### Screening of crystals that contain sulfur: volume per atom, Young's modulus and band gap

This table reports calculated volume per atom, Young's modulus and band gap for 10 crystals that contain sulfur. All values come from LDA calculations performed in SIESTA. Band gaps calculated with LDA are usually smaller than measured ones.

| crystal | volume per atom (Å³) | Young's modulus (GPa) | band gap (eV) |
|---|---|---|---|
| Zn3CuS4 (P-43m) | 18.4 | 68.8 | 0.00 |
| Na7LiS4 (P-43m) | 21.2 | 47.7 | 2.66 |
| ZnS (NiAs type) | 15.8 | 76.2 | 0.34 |
| Mg2SeS (Cm) | 24.1 | 42.9 | 2.89 |
| WS2 (CdI2 type) | 16.7 | 112.7 | 0.00 |
| TaS2 (R3m) | 18.0 | 98.1 | 0.00 |
| Cd4S3O (Pm-3m) | 17.5 | 108.0 | 0.00 |
| SnS (rock salt) | 23.4 | 92.7 | 0.00 |
| CdCu3S4 (P3m1) | 18.1 | 43.1 | 0.00 |
| Ga2CS (P3m1) | 15.6 | 149.4 | 1.12 |

Of all entries, Ga2CS has the highest Young's modulus and Mg2SeS the lowest Young's modulus, at 149.4 GPa and 42.9 GPa respectively. An inverse relation between Young's modulus and volume per atom is apparent. Crystals whose Young's modulus is higher generally have a smaller volume per atom, though not in every case. One departure from the trend concerns SnS and CdCu3S4. With 92.7 GPa against 43.1 GPa, SnS has the higher Young's modulus, but its volume per atom (23.4 Å³) is larger than that of CdCu3S4 (18.1 Å³). With Young's modulus values of 42.9 GPa and 43.1 GPa, Mg2SeS and CdCu3S4 are almost indistinguishable in this respect, whereas their volume per atom values, 24.1 Å³ and 18.1 Å³, are clearly distinct.